Calculated densities of states near the Fermi level of crystals of space group P6_3/mmc

The table below lists the densities of states near the Fermi level of 15 crystals of space group P6_3/mmc, calculated with r2SCAN-L in VASP. The column of mean atomic mass derives from the chemical formula rather than from the calculations.

```
crystal  mean atomic mass (u)  DOS within 0.2 eV of the Fermi level (states/eV per atom)
Sn                      118.7                                                       0.04
Ag3Sn                   110.6                                                       0.27
Nb2AlN                   56.7                                                       0.28
Hf2AlN                   99.5                                                       0.35
MoC                      54.0                                                       0.37
Ti2SiN                   34.5                                                       0.38
GaSe                     74.3                                                       0.38
MoN                      55.0                                                       0.39
Ti2GaN                   44.9                                                       0.42
Zr2S                     71.5                                                       0.42
Hf2S                    129.7                                                       0.45
MoP                      63.5                                                       0.46
Ti2AlN                   34.2                                                       0.47
MoAs                     85.4                                                       0.51
Rh                      102.9                                                       1.55
```

Between density of states near the Fermi level and mean atomic mass, the table shows no evident trend. Replacing one element by the next heavier member of its group raises the density of states near the Fermi level each time: MoN 0.39 states/eV per atom, MoP 0.46 states/eV per atom, MoAs 0.51 states/eV per atom.